Calculated surface energy, electron affinity and band gap of films with (11-20) faces

Calculations with VASP 6.6.1 at the PBEsol level have now been completed for 18 films with (11-20) faces, and the table gives their surface energy, electron affinity and band gap.

```
crystal            crystal structure   film  surface energy (J/m²)  electron affinity (eV)  band gap (eV)
Al2Ga3P5(11-20)                  R3m  3.9 Å                    0.7                    3.84            1.9
Ga3AlAs4(11-20)                  R3m  8.0 Å                    0.7                    4.14            0.9
MgZn3O4(11-20)                   R3m  6.5 Å                    1.1                    4.12            1.7
LaGdO3(11-20)                   P3m1  3.8 Å                    1.0                    1.59            2.7
Sn2PbTe2Se(11-20)               P3m1  8.8 Å                    0.3                    3.97            0.6
Si2GeC(11-20)                 P6_3mc  8.6 Å                    0.4                    4.34            0.2
CdGeAsP(11-20)                   R3m  4.1 Å                    0.4                    4.36            1.1
Sc2O3(11-20)                     R-3  8.1 Å                    1.4                    2.74            3.7
AlInSbN(11-20)                  P3m1  3.9 Å                    0.2                    3.66            1.5
Al2GaInP4(11-20)                P3m1  3.9 Å                    0.7                    3.84            2.0
CdPbTe2(11-20)                  R-3m  8.8 Å                    0.3                    4.24            0.5
MnTe(11-20)                 wurtzite  4.4 Å                    0.4                    4.43            0.3
KNaI2(11-20)                    R-3m  7.1 Å                    0.2                    2.05            3.2
MgTe(11-20)                 wurtzite  9.1 Å                    0.3                    3.27            2.7
MgZn2CdS4(11-20)                 R3m  3.9 Å                    0.4                    3.45            2.8
Zn2HgTe3(11-20)                 P3m1  8.8 Å                    0.2                    3.85            1.3
MgZnO2(11-20)                   R-3m  7.5 Å                    1.9                    3.80            0.9
ScGaN2(11-20)                   P3m1  5.0 Å                    1.6                    2.93            1.5
```

Looking across the table, band gap tends to fall as electron affinity rises, although the trend is not strict. For MgZn3O4(11-20) and MgZnO2(11-20), things go the other way: MgZn3O4(11-20) leads in electron affinity with 4.12 eV against 3.80 eV, but its band gap is larger, at 1.7 eV compared with 0.9 eV. The largest band gap in the table belongs to Sc2O3(11-20), at 3.7 eV, and the smallest to Si2GeC(11-20), at 0.2 eV.